The table below lists the calculated surface energy and mean nearest-neighbour distance of 13 films with (010) faces. All values were obtained with PET-OMat-S in UPET.

| crystal | crystal structure | film | surface energy (J/m²) | mean nearest-neighbour distance (Å) |
|---|---|---|---|---|
| Sc2GeTe2Se2(010) | Imm2 | 8.5 Å | 0.22 | 2.682 |
| AlIn3Pt2(010) | Cmmm | 18.8 Å | 0.91 | 2.662 |
| NbVAs4(010) | Cm | 5.0 Å | 1.35 | 2.542 |
| Al3SbAs2(010) | Imm2 | 12.4 Å | 0.71 | 2.508 |
| OsSbSe(010) | P2_1/c | 12.6 Å | 0.97 | 2.504 |
| Si2Ge3Pb(010) | Imm2 | 18.4 Å | 0.88 | 2.485 |
| FeCo(010) | P2_1/m | 9.9 Å | 2.34 | 2.400 |
| FeNiGe2(010) | Pmn2_1 | 10.9 Å | 1.82 | 2.382 |
| Ni2SiGe(010) | Pmc2_1 | 11.3 Å | 1.79 | 2.305 |
| Zr3TiN2(010) | Amm2 | 7.7 Å | 1.92 | 2.173 |
| ScVB2(010) | P2_1/m | 9.2 Å | 2.49 | 2.012 |
| CrAlB3(010) | Cm | 5.9 Å | 2.31 | 1.879 |
| ScAl3N4(010) | Cm | 8.0 Å | 1.71 | 1.878 |

As a rule, though not without exceptions, a higher surface energy goes along with a smaller mean nearest-neighbour distance in this set. An exception is FeCo(010): its surface energy is higher than that of ScAl3N4(010) (2.34 J/m² against 1.71 J/m²), yet its mean nearest-neighbour distance is larger (2.400 Å against 1.878 Å).

The highest surface energy in the table belongs to ScVB2(010) (2.49 J/m²), and the lowest belongs to Sc2GeTe2Se2(010) (0.22 J/m²). The surface energy of FeCo(010) (2.34 J/m²) is close to that of CrAlB3(010) (2.31 J/m²), whereas their mean nearest-neighbour distance is clearly different (2.400 Å and 1.879 Å).